Work function and density of states near the Fermi level of films with (11-20) faces

Here are 10 films with (11-20) faces. The work function and density of states near the Fermi level in each row come from BLYP calculations run in VASP. The crystal structures were relaxed beforehand with PBEsol, a different method from the one used here.

```
crystal	crystal structure	film	work function (eV)	DOS within 0.2 eV of the Fermi level (states/eV per atom)
PdS(11-20)	NiAs type	9.0 Å	4.9	0.564
SnGeSiC(11-20)	R3m	5.6 Å	4.5	0.449
IrRu(11-20)	WC type	8.1 Å	4.5	1.526
GaInTe2(11-20)	R-3m	6.4 Å	4.1	0.316
RuMo(11-20)	WC type	9.6 Å	4.0	1.020
NbN(11-20)	WC type	8.8 Å	3.8	0.556
Ti5Te2Se3(11-20)	–	8 Å, Te at the surface	3.8	0.932
TiSe(11-20)	–	8 Å, Se at the surface	3.5	0.856
SrPdAs(11-20)	P6_3/mmc	8.5 Å	3.5	0.857
ZrWN2(11-20)	P-6m2	7.3 Å	2.7	0.284
```

The density of states near the Fermi level ranges from 0.284 states/eV per atom for ZrWN2(11-20) up to 1.526 states/eV per atom for IrRu(11-20). Knowing the work function of a crystal in this table tells us little about its density of states near the Fermi level.